The following table holds results for 12 crystals of space group Fm-3m, namely their densities of states near the Fermi level. These were computed with PBE in GPAW. The crystal structures used here were relaxed beforehand with PBEsol. Unlike the other columns, the mean atomic mass needs no calculation, since it is fixed by the formula alone.

| crystal | mean atomic mass (u) | DOS within 0.2 eV of the Fermi level (states/eV per atom) |
|---|---|---|
| Li3WF6 | 32 | 1.57 |
| TaNb3 | 115 | 1.46 |
| Co3Pd | 71 | 1.03 |
| La2TiGaS6 | 59 | 0.56 |
| Sr2CuAsO6 | 41 | 0.52 |
| Sr2CuSbO6 | 46 | 0.32 |
| NiCu7 | 63 | 0.32 |
| La2TiNiS6 | 58 | 0.31 |
| HfRuSn2O6 | 61 | 0.29 |
| Sr2CuBiO6 | 54 | 0.26 |
| Ba2TiTaO6 | 60 | 0.22 |
| Sr2CuWO6 | 52 | 0.19 |

Knowing the density of states near the Fermi level of a crystal in this set says little about its mean atomic mass. Taken together, the 6 crystals in the table that contain oxygen have a mean density of states near the Fermi level of 0.30 states/eV per atom. For the other crystals, the mean is 0.88 states/eV per atom.